## Calculated maximum zone-centre phonon frequency without LO shift, elastic constant C13, density and effective hole mass of crystals that contain silicon

Here 12 crystals that contain silicon are set out with their maximum zone-centre phonon frequency without LO shift, elastic constant C13, density and effective hole mass. None of these figures is measured: each was computed with PBEsol in VASP 6.6.1.

```
crystal     structure  max. phonon at Γ, no LO shift (cm⁻¹)  C13 (GPa)  density (g/cm³)  hole mass (mₑ)
MgSiP2          I-42d                                479.83       65.5             2.29             0.3
MgSiN2          I-42d                                866.06      156.9             3.15             1.4
Si2Ge            P3m1                                485.25       37.3             3.42             0.2
SiGe         wurtzite                                403.84       28.6             3.94             0.2
MgSiO3            R3c                                832.46      117.1             3.96             1.8
Si5SnC6          P3m1                                930.77       61.4             4.08             0.6
SiSe2        P4_12_12                                460.00       15.2             4.09             0.5
SiO2           rutile                                925.89      184.7             4.23             1.2
Si2SnC3          P3m1                                865.10       64.8             4.81             0.5
CrSi2          P6_422                                483.29      111.9             5.17             1.1
ZnCu2SiSe4      I-42m                                397.76       61.4             5.35             0.2
ZrSiGe4N8         R3m                                940.23      127.5             5.99             0.8
```

Crystals with a higher elastic constant C13 tend, on the whole, to have a larger effective hole mass as well. This does not hold for every pair. Although the elastic constant C13 of ZnCu2SiSe4 (61.4 GPa) is higher than that of SiSe2 (15.2 GPa), the effective hole mass of ZnCu2SiSe4 is smaller: 0.2 mₑ against 0.5 mₑ. Looking down the elastic constant C13 column, the values run from 15.2 GPa for SiSe2 up to 184.7 GPa for SiO2.